# Calculated volume per atom and band gap of crystals of space group Cm that contain sulfur

In the table, 8 crystals of space group Cm that contain sulfur appear with their volume per atom and band gap. Each value was calculated with PBE in SIESTA. Whether all of these crystals can actually be made was not settled by the calculations, and some of them exist only on paper.

```
crystal        volume per atom (Å³)  band gap (eV)
Cu2As2TeSe2S3                  26.1          0.000
Ag2As2TeSe2S3                  28.5          0.000
Co3Ni3Sn4TeS3                  16.9          0.000
IrTeS                          21.2          0.000
Sn3TeSeS                       30.1          0.000
Au2As2TeSe2S3                  27.8          0.000
ZnCd4SeS4                      25.7          1.013
Mg3HgSe2S2                     26.4          1.600
```

The band gap did not follow the volume per atom in any clear way here. The largest volume per atom in the table belonged to Sn3TeSeS, at 30.1 Å³, while Co3Ni3Sn4TeS3 had the smallest volume per atom, at 16.9 Å³.

The values Cu2As2TeSe2S3 26.1 Å³, Ag2As2TeSe2S3 28.5 Å³, Au2As2TeSe2S3 27.8 Å³ showed that the volume per atom did not simply rise or fall as one element was taken further down its group. Nearly equal volumes per atom did not mean similar band gaps: Cu2As2TeSe2S3 and ZnCd4SeS4, at 26.1 Å³ and 25.7 Å³, had band gaps of 0.000 eV and 1.013 eV.